The table below lists the elastic constant C13 and Young's modulus of 11 crystals of three elements, calculated with MACE-MPA-0 in MACE.

```
crystal    structure  C13 (GPa)  Young's modulus (GPa)
Ba3Au2O6      I4/mmm      58.89                  72.81
Co6RuW         P-6m2     138.07                 321.37
Li3Ga2Ag3      P-6m2      29.04                  53.31
TiTaW2          P4mm     122.23                 195.69
WSiC2          I-42d     160.25                 166.90
TiMo3N4        P-3m1     249.33                 470.74
TiAlIr2       P4/mmm     218.00                 253.68
AlGa3S6           R3      49.05                  64.18
Ba2TiO4       I4/mmm      71.07                 141.47
Co2CuAg         P4mm     110.96                 122.45
Sc5Al2N7       I-4m2     137.24                 129.59
```

There is a general trend for the elastic constant C13 and the Young's modulus to rise together, although it does not hold for every crystal. The rule does not hold for every pair. Although WSiC2 has the higher elastic constant C13 (160.25 GPa, compared with 138.07 GPa for Co6RuW), its Young's modulus of 166.90 GPa is lower than the 321.37 GPa of Co6RuW. Averaged over the 4 crystals that contain titanium, the Young's modulus is 265.39 GPa. For the remaining crystals the mean is 132.94 GPa.